**Table of shear modulus, Debye temperature, density and bulk modulus for crystals that contain lead**

Each row of the table is one of 11 crystals that contain lead. The columns hold shear modulus, Debye temperature, density and bulk modulus. These were obtained from calculations with PET-OMat-S in UPET 0.3.1.

<table>
<tr><th>crystal</th><th>structure</th><th>shear modulus (GPa)</th><th>elastic Debye temperature (K)</th><th>density (g/cm³)</th><th>bulk modulus (GPa)</th></tr>
<tr><td>PbAs2O6</td><td>P-31m</td><td>55.3</td><td>415.9</td><td>6.3</td><td>114.3</td></tr>
<tr><td>PtRhPb4</td><td>I422</td><td>18.4</td><td>138.3</td><td>13.1</td><td>75.3</td></tr>
<tr><td>TaPb2BiS6</td><td>C2/m</td><td>18.4</td><td>191.6</td><td>6.5</td><td>58.5</td></tr>
<tr><td>CdPbS2</td><td>C2/m</td><td>24.1</td><td>220.2</td><td>6.6</td><td>58.0</td></tr>
<tr><td>SiGe2Pb</td><td>P-4m2</td><td>24.4</td><td>227.7</td><td>5.8</td><td>48.4</td></tr>
<tr><td>Pb2SeS</td><td>R-3m</td><td>24.3</td><td>193.7</td><td>7.6</td><td>48.1</td></tr>
<tr><td>Pb3Se2S</td><td>C2/m</td><td>23.8</td><td>189.4</td><td>7.7</td><td>47.5</td></tr>
<tr><td>Ge3Pb</td><td>P6_3mc</td><td>23.6</td><td>212.0</td><td>6.2</td><td>43.8</td></tr>
<tr><td>CaMnPb</td><td>P4/nmm</td><td>23.9</td><td>215.7</td><td>6.4</td><td>40.8</td></tr>
<tr><td>SnPb3Te4</td><td>Cmmm</td><td>18.5</td><td>160.4</td><td>7.4</td><td>37.5</td></tr>
<tr><td>TlPb</td><td>R-3m</td><td>14.0</td><td>120.0</td><td>10.8</td><td>32.1</td></tr>
</table>

Sorting by density gives a rough picture of the Debye temperature. Crystals with a higher density mostly have a lower Debye temperature. The tendency does not hold for every pair. For CdPbS2, the density is higher than for Ge3Pb (6.6 g/cm³ and 6.2 g/cm³), but the Debye temperature is higher (220.2 K and 212.0 K). The density is almost equal for PbAs2O6 (6.3 g/cm³) and CaMnPb (6.4 g/cm³). The Debye temperature, however, is 415.9 K for the first and 215.7 K for the second. For PtRhPb4, the density is 13.1 g/cm³. No other crystal in the table reaches this value. At the other end, SiGe2Pb has the lowest density, 5.8 g/cm³.